## Crystals that contain silicon: Debye temperature, longitudinal speed of sound, formation energy and shear modulus

The table that follows gathers 15 crystals that contain silicon together with their Debye temperature, longitudinal speed of sound, formation energy and shear modulus. The values are not measured but calculated, with PET-OMAD-S as implemented in UPET 0.3.1.

| crystal | structure | elastic Debye temperature (K) | longitudinal speed of sound (km/s) | formation energy (eV/atom) | shear modulus (GPa) |
|---|---|---|---|---|---|
| Si5CN8 | F-43m | 1112.28 | 11.68 | −0.7313 | 179 |
| Zr3HfSi8 | Amm2 | 521.99 | 6.60 | −0.7398 | 93 |
| Si2Ge2C | Cm | 509.54 | 6.76 | 0.2770 | 66 |
| TaMoSi | Fmmm | 411.14 | 5.60 | −0.4843 | 105 |
| ZrMoSi4 | Cmme | 512.40 | 6.81 | −0.5068 | 81 |
| NaLiSiH6 | F-43m | 672.28 | 7.13 | −0.1153 | 23 |
| Si4GeSn3 | Cmm2 | 290.14 | 4.76 | 0.1204 | 29 |
| Pd6SiGe2 | P-6 | 288.27 | 4.71 | −0.6399 | 45 |
| TiSi2 | Cmcm | 669.41 | 8.00 | −0.6700 | 99 |
| Si22GeSn | P1 | 500.56 | 7.33 | 0.0234 | 47 |
| Si2GeSn | P4/mmm | 305.32 | 4.83 | 0.2985 | 32 |
| Ti3WSi4 | Pm | 545.89 | 6.87 | −0.6838 | 103 |
| SiSnPbC | Pmm2 | 245.69 | 4.00 | 0.8708 | 29 |
| Si3Sn3N8 | R3 | 523.26 | 7.04 | −0.3534 | 70 |
| ZrHfSi2SeS | Imm2 | 425.44 | 5.66 | −1.2107 | 78 |

Looking down the table, I see that the crystals with a higher shear modulus mostly show a lower formation energy. A counterexample: TaMoSi (shear modulus 105 GPa, formation energy −0.4843 eV/atom) and ZrHfSi2SeS (shear modulus 78 GPa, formation energy −1.2107 eV/atom). The shear modulus of TaMoSi is higher, yet its formation energy is higher. The highest formation energy in the table belongs to SiSnPbC and the lowest to ZrHfSi2SeS.